So what's in the table: 12 crystals of space group I4mm, with Poisson's ratio and density for each, worked out using MACE-MPA-0 in MACE.

| crystal | Poisson's ratio | density (g/cm³) |
|---|---|---|
| ZrTi5CrN7 | 0.2707 | 5.7 |
| LuVHg | 0.2740 | 11.2 |
| HfNb2CN2 | 0.3057 | 9.8 |
| Sr4Pd8BiSbAs4P2 | 0.3597 | 7.5 |
| Rb6PbO5 | 0.2818 | 4.9 |
| MnFePd | 0.2959 | 8.7 |
| KNa2AgO2 | 0.4014 | 3.2 |
| Cu2AgAuSn2 | 0.3873 | 9.8 |
| HfTiCrN3 | 0.3080 | 8.7 |
| BaNi2AsP | 0.3072 | 6.2 |
| Al2CoRu | 0.2418 | 7.0 |
| Sr3HfSnO7 | 0.2606 | 6.3 |

If you try to line up Poisson's ratio against density here, no pattern really shows up. The Poisson's ratio of HfNb2CN2 is 0.3057, that of BaNi2AsP is 0.3072, so hardly any difference. Their density, though, is 9.8 g/cm³ versus 6.2 g/cm³. Of all the crystals listed, KNa2AgO2 comes out with the highest Poisson's ratio, 0.4014, while Al2CoRu has the lowest, 0.2418.